The table below lists lattice parameter a, density and elastic constant C12 for 9 crystals with the Heusler structure. All values were calculated with PBEsol in GPAW 26.7.0.

```
crystal   a (Å)  density (g/cm³)  C12 (GPa)
LiAl2Rh  6.0016             5.03      106.7
KGa2In   7.1927             5.24       24.3
Mg2CdAg  6.7051             5.92       58.5
LiGaAg2  6.2545             7.94       76.9
AlCu2Ag  6.0042             8.04      136.9
LiInAg2  6.5046             8.15       73.1
TiNi2Sn  6.0359             8.58      166.6
Zn2AgAu  6.2449            11.88      127.5
AuPd2Bi  6.5791            14.43      139.2
```

The density is highest for AuPd2Bi (14.43 g/cm³) and lowest for LiAl2Rh (5.03 g/cm³). As a general tendency, the elastic constant C12 is higher in crystals whose density is higher. Compare Mg2CdAg and LiAl2Rh: the density is higher for Mg2CdAg (5.92 g/cm³ against 5.03 g/cm³), while the elastic constant C12 of Mg2CdAg is lower (58.5 GPa against 106.7 GPa).